Table of lattice parameter c, mean nearest-neighbour distance and minimum optical phonon frequency for crystals with the hcp structure

The data set covers 10 crystals with the hcp structure. For each crystal it gives lattice parameter c, mean nearest-neighbour distance and minimum optical phonon frequency, calculated with SevenNet-0 using SevenNet.

```
crystal   c (Å)  mean nearest-neighbour distance (Å)  min. optical phonon at Γ (cm⁻¹)
Sn       5.5639                                3.407                            28.47
Sc       5.3336                                3.266                            84.19
Ta       4.9813                                2.952                            43.50
Zr       5.2403                                3.211                            57.45
Pd       4.5633                                2.796                            77.38
Ti       4.6985                                2.893                            58.16
Al       4.6935                                2.846                           123.06
Ni       4.0635                                2.477                           140.79
Hf       5.1362                                3.157                            35.39
Ag       4.8202                                2.944                            59.08
```

Crystals with a larger mean nearest-neighbour distance mostly have a lower minimum optical phonon frequency. Compare Sc with Ta. The mean nearest-neighbour distance of Sc, 3.266 Å, is larger than the 2.952 Å of Ta. The minimum optical phonon frequency of Sc, 84.19 cm⁻¹, is higher than the 43.50 cm⁻¹ of Ta. This goes against the tendency.